### Calculated density, lattice parameter c and formation energy of crystals of space group C222 that contain antimony

The table lists 11 crystals of space group C222 that contain antimony with their density, lattice parameter c and formation energy, calculated with PBEsol in the unnamed plane-wave code. The mean atomic mass requires no calculation beyond the formula.

```
crystal,density (g/cm³),c (Å),formation energy (eV/atom),mean atomic mass (u)
Al6BiSbAs4,4.35,5.86,-0.257,66
Al5InSb6,4.52,6.22,-0.111,82
In6SbAsP4,5.13,6.02,-0.160,84
GaAlSb2,6.18,7.68,0.027,85
AlIn3B2Sb6,5.69,6.16,0.227,94
Ga2InSb3,5.62,6.26,-0.093,103
AlGa2In3Sb6,5.43,6.35,-0.084,103
GaInSb2,7.16,8.01,0.000,107
AlIn3Au2Sb6,6.57,6.09,0.047,125
AlIn3Tl2Sb6,6.10,6.49,0.006,126
AuSn2Sb2,8.86,6.54,-0.006,136
```

Crystals with a higher mean atomic mass mostly have a higher density as well. Against the tendency, the density of Ga2InSb3 is lower than that of GaAlSb2 (5.62 g/cm³ against 6.18 g/cm³), although Ga2InSb3 has the higher mean atomic mass (103 u against 85 u). Ga2InSb3 has the heavier atoms but is the less dense of the two, because its atoms take up more room: a volume per atom of 30.50 Å³ against 22.86 Å³ for GaAlSb2. Density is the mean atomic mass divided by the volume per atom, so this accounts for the difference. Averaged over the 7 crystals that contain aluminium, the density is 5.55 g/cm³. Over the remaining crystals it is 6.69 g/cm³.